Net spin moment per atom and density of states near the Fermi level of films that contain cobalt: calculated values

Listed below are 15 films that contain cobalt together with their net spin moment per atom and density of states near the Fermi level. These quantities were computed with PBEsol, and the calculations were run in VASP. Structural relaxation preceded these calculations and was performed with PBE.

| crystal | crystal structure | film | net moment per atom (μB) | DOS within 0.2 eV of the Fermi level (states/eV per atom) |
|---|---|---|---|---|
| Al2CoRh(110) | P4/mmm | 8.3 Å | 0.055 | 0.57 |
| MnAlCoCu(110) | P4mm | 8.3 Å | 1.117 | 0.60 |
| CoPtSi2(010) | – | 7 Å, Co at the surface | 0.037 | 0.62 |
| FeCo(110) | CsCl type | 12.1 Å | 2.247 | 0.69 |
| Al3CoCuRu(010) | Amm2 | 4.1 Å | 0.050 | 0.83 |
| Fe3Co2(0001) | R-3m | 12.3 Å | 2.287 | 0.84 |
| FeCoPd(100) | I4mm | 5.8 Å | 1.743 | 0.85 |
| Fe3CoNi(0001) | – | 8 Å, Ni at the surface | 2.092 | 0.89 |
| Fe3Co(010) | Cmmm | 8.1 Å | 2.413 | 0.91 |
| Fe3CoPd(0001) | – | 8 Å, Pd at the surface | 2.060 | 1.00 |
| MnFeCo2(010) | Immm | 8.1 Å | 2.373 | 1.01 |
| BeCo(110) | CsCl type | 11.0 Å | 0.263 | 1.05 |
| Fe3CoNiPd(010) | Amm2 | 5.6 Å | 1.938 | 1.13 |
| CoRh(11-20) | WC type | 8.0 Å | 1.338 | 1.47 |
| CoNiRu(11-20) | P3m1 | 3.9 Å | 0.876 | 1.69 |

The net spin moment per atom ranges from 0.037 μB for CoPtSi2(010) to 2.413 μB for Fe3Co(010). In the present set, the net spin moment per atom offers no clear indication of the density of states near the Fermi level. On average, the net spin moment per atom is 2.144 μB for the 8 crystals that contain iron and 0.534 μB for the others.